Each row of the table is one of 9 films that contain silicon. The columns give the density of states near the Fermi level and work function. These are results of r2SCAN+rVV10 calculations in VASP. The atomic positions and cells had already been relaxed with PBEsol.

| crystal | crystal structure | film | DOS within 0.2 eV of the Fermi level (states/eV per atom) | work function (eV) |
|---|---|---|---|---|
| LuOs2Si2(100) | I4/mmm | 4.1 Å | 0.907 | 4.708 |
| Ba3Al2Si2(100) | Immm | 10.6 Å | 0.854 | 3.065 |
| TaSi2(0001) | P6_422 | 10.9 Å | 0.657 | 4.230 |
| NbWSi2Ge2(010) | Cm | 8.2 Å | 0.559 | 4.758 |
| ReSi(001) | P2_13 | 4.8 Å | 0.546 | 4.938 |
| Ta3Pt2Si3Ge(001) | – | 13 Å, Pt at the surface | 0.511 | 4.962 |
| LaCu2Si2(100) | I4/mmm | 4.1 Å | 0.359 | 3.766 |
| CaSi2(11-20) | R-3m | 7.7 Å | 0.254 | 3.587 |
| PdSi(001) | Pmmn | 15.0 Å | 0.165 | 4.187 |

No crystal in the table has a work function above that of Ta3Pt2Si3Ge(001), which is 4.962 eV. No crystal has one below that of Ba3Al2Si2(100), which is 3.065 eV. The work function does not tell us much about the density of states near the Fermi level here. A similar work function does not mean a similar density of states near the Fermi level. LuOs2Si2(100) and NbWSi2Ge2(010) show this. Their work functions are 4.708 eV and 4.758 eV, their densities of states near the Fermi level 0.907 states/eV per atom and 0.559 states/eV per atom.